## A table of crystals of space group Imm2 with formation energy, band gap and density

The formation energy, band gap and density below are computed values. We got them with r2SCAN in VASP 6.6.1, for 7 crystals of space group Imm2. Don't count the mean atomic mass as a result. It comes from the formula alone.

```
crystal      mean atomic mass (u)  formation energy (eV/atom)  band gap (eV)  density (g/cm³)
Zn2PbTe2Se                  112.0                     −0.4822          1.078             5.85
Hf2Ti2NbC4N                  60.8                     −1.2185          0.000             9.00
HfTiTaO6                     55.9                     −3.2453          0.000             9.15
Ga3AsPN                      54.8                     −0.3092          0.178             5.16
Mg2CdWO6                     44.1                     −2.1892          2.135             4.90
Si4GeC                       32.8                      0.1683          0.000             3.22
Si3Sn2O10                    32.1                     −2.3525          3.928             2.05
```

Which crystal has the highest density? That's HfTiTaO6, at 9.15 g/cm³. The lowest belongs to Si3Sn2O10, at 2.05 g/cm³. Put the mean atomic mass next to the density. Mostly, when one goes up, so does the other.

But look at Zn2PbTe2Se and HfTiTaO6. Zn2PbTe2Se has the higher mean atomic mass, 112.0 u against 55.9 u. Yet its density is lower: 5.85 g/cm³ against 9.15 g/cm³. Here is the reason Zn2PbTe2Se loses to HfTiTaO6 in density. Its atoms spread out more, 31.8 Å³ versus 10.2 Å³ per atom. The atoms are heavier, yes. But the volume term wins.